Listed here are 7 crystals that contain silicon, each with its formation energy and mean nearest-neighbour distance as calculated in UPET 0.3.1 at the PET-OMat-S level.

\begin{tabular}{lrrr}
\hline
crystal & structure & formation energy (eV/atom) & mean nearest-neighbour distance (Å) \\
\hline
TiCoSi & Pnma & -0.8184 & 2.39 \\
Si2Sn & Cm & 0.1452 & 2.45 \\
Si4GeSn7C4 & Cm & 0.2141 & 2.24 \\
Co3NiSi4 & R3 & -0.5749 & 2.32 \\
Ru2Si & P6\_3/mmc & -0.1609 & 2.49 \\
TaGaSi & P3\_212 & -0.2638 & 2.64 \\
SiGe2Sn & I2\_12\_12\_1 & 0.0681 & 2.51 \\
\hline
\end{tabular}

The formation energy does not follow the mean nearest-neighbour distance in any recognisable pattern across this set. If we separate out the 3 crystals that contain tin, their mean formation energy is 0.1425 eV/atom, against -0.4545 eV/atom for the remainder of the table. The formation energy ranges from -0.8184 eV/atom for TiCoSi up to 0.2141 eV/atom for Si4GeSn7C4.